For 9 crystals that contain nitrogen, the mean nearest-neighbour distance and density were calculated with r2SCAN, using VASP. The results are given in the following table. Unlike the other columns, the mean atomic mass was not calculated but derived from the formula.

| crystal | structure | mean nearest-neighbour distance (Å) | density (g/cm³) | mean atomic mass (u) |
|---|---|---|---|---|
| WMo3N4 | Fdd2 | 2.1542 | 10.861 | 66.0 |
| TaNb2N3 | Cm | 2.2226 | 10.430 | 68.1 |
| Zr5HfN4 | Pm | 2.2823 | 7.948 | 69.1 |
| TiMoCN | P4/mmm | 2.1435 | 7.035 | 42.5 |
| ScInN2 | R-3m | 2.2780 | 6.459 | 46.9 |
| AlIn3N4 | P6_3mc | 1.9875 | 6.276 | 53.4 |
| Ti5Nb2C3N4 | R3m | 2.1509 | 6.002 | 36.9 |
| ZrTi5N6 | C2/m | 2.1068 | 5.741 | 34.6 |
| As3N5 | Imm2 | 1.8115 | 5.385 | 36.9 |

As a tendency, the crystals whose mean atomic mass is higher also show a higher density. Compared with WMo3N4, Zr5HfN4 has a higher mean atomic mass, 69.1 u against 66.0 u. Its density, however, is lower: 7.948 g/cm³ against 10.861 g/cm³. That Zr5HfN4 is less dense than WMo3N4, while having the heavier atoms, is explained by the space those atoms occupy. The volume per atom is 14.4 Å³, compared with 10.1 Å³ in WMo3N4, and this outweighs the difference in mass. With a mean atomic mass of 68.1 u, TaNb2N3 is close to Zr5HfN4 (69.1 u). The density of the two is nonetheless quite different, 10.430 g/cm³ for TaNb2N3 and 7.948 g/cm³ for Zr5HfN4. Among these crystals the density is highest for WMo3N4 (10.861 g/cm³) and lowest for As3N5 (5.385 g/cm³).